# Gap between filled and empty levels and maximum atomic spin moment: calculated values for point defects in crystals that contain nitrogen

The table lists the gap between filled and empty levels and maximum atomic spin moment of 8 point defects in crystals that contain nitrogen, calculated with PBE0 in VASP 6.6.1. Before these calculations, the structures had been relaxed with a different method, PBEsol.

<table>
<tr><th>crystal</th><th>crystal structure</th><th>defect</th><th>gap between filled and empty levels (eV)</th><th>max. spin moment of an atom (μB)</th></tr>
<tr><td>Si3N4</td><td>P6_3/m</td><td>N vacancy (site 2 of 2), cell of 27 atoms</td><td>0.0</td><td>0.1</td></tr>
<tr><td>Si2GeN4</td><td>Imma</td><td>Ge vacancy, cell of 27 atoms</td><td>0.0</td><td>0.5</td></tr>
<tr><td>AlIn2N3</td><td>Cmc2_1</td><td>In vacancy (site 2 of 2), cell of 23 atoms</td><td>0.7</td><td>0.6</td></tr>
<tr><td>ScAl7N8</td><td>Cm</td><td>7.14% Hg</td><td>1.1</td><td>0.2</td></tr>
<tr><td>Al3InN4</td><td>Cm</td><td>Al vacancy (site 2 of 3), cell of 31 atoms</td><td>1.5</td><td>0.5</td></tr>
<tr><td>GaInN2</td><td>P3m1</td><td>In vacancy (site 1 of 2), +2.4% biaxial strain in the (0001) plane, cell of 31 atoms</td><td>1.8</td><td>0.6</td></tr>
<tr><td>Ge3N4</td><td>I-43d</td><td>Ge vacancy, cell of 27 atoms</td><td>2.3</td><td>0.6</td></tr>
<tr><td>ZnH4SeN2</td><td>P2_1</td><td>N-on-Se antisite, cell of 32 atoms</td><td>2.4</td><td>0.6</td></tr>
</table>

Sorted by maximum atomic spin moment, the crystals fall roughly into the same order by gap between filled and empty levels. A larger maximum atomic spin moment usually comes with a larger gap between filled and empty levels. The tendency does not hold for the In vacancy in AlIn2N3 and the Al vacancy in Al3InN4. The maximum atomic spin moment of the In vacancy in AlIn2N3, 0.6 μB, is larger than that of the Al vacancy in Al3InN4, 0.5 μB, but its gap between filled and empty levels, 0.7 eV, is smaller than the 1.5 eV of the Al vacancy in Al3InN4.